## Calculated formation energy and density for crystals that contain antimony

None of the numbers in this table were measured. They are the formation energy and density of 8 crystals that contain antimony, computed with PBE+D3(BJ) in CP2K. One column is different in kind: the mean atomic mass is simply worked out from the formula of each crystal.

| crystal | structure | formation energy (eV/atom) | density (g/cm³) | mean atomic mass (u) |
|---|---|---|---|---|
| AlSbO4 | P3_221 | -1.705 | 4.0 | 35.46 |
| Ga5InSb2AsP3 | Pm | -0.250 | 5.0 | 72.90 |
| In5SbAs2P2 | Imm2 | -0.146 | 5.2 | 90.77 |
| GaInSb2 | P3m1 | -0.047 | 5.5 | 107.02 |
| GaIn2Sb3 | Imm2 | -0.078 | 5.5 | 110.77 |
| GaIn2Sb3 | I-4m2 | -0.053 | 5.5 | 110.77 |
| Sb2Te2S | R3m | -0.197 | 6.2 | 106.16 |
| Sb2Te3 | Pnma | -0.070 | 6.4 | 125.26 |

As a rule of thumb, the formation energy follows the mean atomic mass here. A crystal whose mean atomic mass is higher mostly has a formation energy that is higher. Compare Sb2Te3 and GaInSb2: the mean atomic mass is higher for Sb2Te3 (125.26 u, against 107.02 u), while the formation energy is lower (-0.070 eV/atom, against -0.047 eV/atom). No crystal here exceeds GaInSb2 in formation energy, which reaches -0.047 eV/atom, and none falls below AlSbO4, at -1.705 eV/atom. On average, the formation energy is -0.115 eV/atom for the 5 crystals that contain indium and -0.657 eV/atom for the remaining ones.